We calculated the density of states near the Fermi level and density of 12 crystals of space group P4mm with PBEsol, using Quantum ESPRESSO, and collect the values below.

| crystal | DOS within 0.2 eV of the Fermi level (states/eV per atom) | density (g/cm³) |
|---|---|---|
| LiTiO3 | 0.498 | 2.98 |
| NaTiO3 | 0.580 | 3.02 |
| KTiO3 | 0.519 | 3.06 |
| LiSnS3 | 0.336 | 3.11 |
| LiSnO3 | 0.694 | 4.34 |
| CoBiS3 | 0.774 | 6.24 |
| SrPd2AsP | 0.318 | 7.26 |
| Ti3Ta2CuRu4 | 0.460 | 11.10 |
| AlAg2Ir2As | 0.193 | 11.74 |
| Ti2Ta2NiRu5 | 0.711 | 11.89 |
| AlPd2Ir2As | 0.546 | 12.61 |
| Ni3Pt2Ru3 | 1.293 | 14.21 |

The density is highest for Ni3Pt2Ru3 at 14.21 g/cm³ and lowest for LiTiO3 at 2.98 g/cm³. The density of states near the Fermi level and the density show no clear relation in this table. Averaged over the 4 crystals that contain oxygen, the density is 3.35 g/cm³. The remaining crystals average 9.77 g/cm³. The series LiTiO3 2.98 g/cm³, NaTiO3 3.02 g/cm³, KTiO3 3.06 g/cm³ replaces one element by the next heavier one in its group. The density grows each time.